## Effective hole mass and volume per atom of crystals that contain gallium

We calculated the effective hole mass and volume per atom of 17 crystals that contain gallium with PBE+D3(BJ), using SIESTA. The table collects the results.

| crystal | hole mass (mₑ) | volume per atom (Å³) |
|---|---|---|
| GaAlN2 (R3m) | 0.512 | 11.1 |
| Zn3GaBN4 (Cc) | 0.974 | 12.3 |
| Zn6AlGa2BN8 (P1) | 0.998 | 13.2 |
| AlGa2P2N (Imm2) | 0.228 | 16.9 |
| GaAlP2 (R3m) | 0.261 | 20.5 |
| Al5Ga3SbP7 (Cm) | 0.294 | 21.5 |
| AlGa7SbP7 (Cm) | 0.245 | 21.5 |
| Ga8As3P5 (Pm) | 0.183 | 21.6 |
| GaInP2 (P-4m2) | 0.171 | 23.2 |
| AlGa2As3 (R3) | 0.134 | 23.3 |
| GaAlAs2 (R3m) | 0.227 | 23.3 |
| Ga2SeS (P3m1) | 0.300 | 23.3 |
| AlGa4As5 (R3m) | 0.090 | 23.4 |
| Al3GaSb2As2 (Pmm2) | 0.152 | 26.2 |
| GaInSe2 (R3m) | 0.123 | 27.5 |
| GaInSe2 (Pmn2_1) | 0.139 | 27.5 |
| Al2Ga2InSb5 (Imm2) | 0.070 | 30.5 |

Crystals with a larger volume per atom mostly have a smaller effective hole mass. AlGa2P2N and Ga2SeS are one counterexample. The volume per atom of Ga2SeS (23.3 Å³) is larger than that of AlGa2P2N (16.9 Å³), but the effective hole mass of Ga2SeS (0.300 mₑ) is larger than that of AlGa2P2N (0.228 mₑ). GaInSe2 (Pmn2_1) against AlGa4As5 is another exception. GaInSe2 (Pmn2_1) has the larger volume per atom, 27.5 Å³ against 23.4 Å³, yet its effective hole mass is larger: 0.139 mₑ against 0.090 mₑ. Down one group of the periodic table: GaAlN2 0.512 mₑ, GaAlP2 0.261 mₑ, GaAlAs2 0.227 mₑ. The effective hole mass goes down at each step.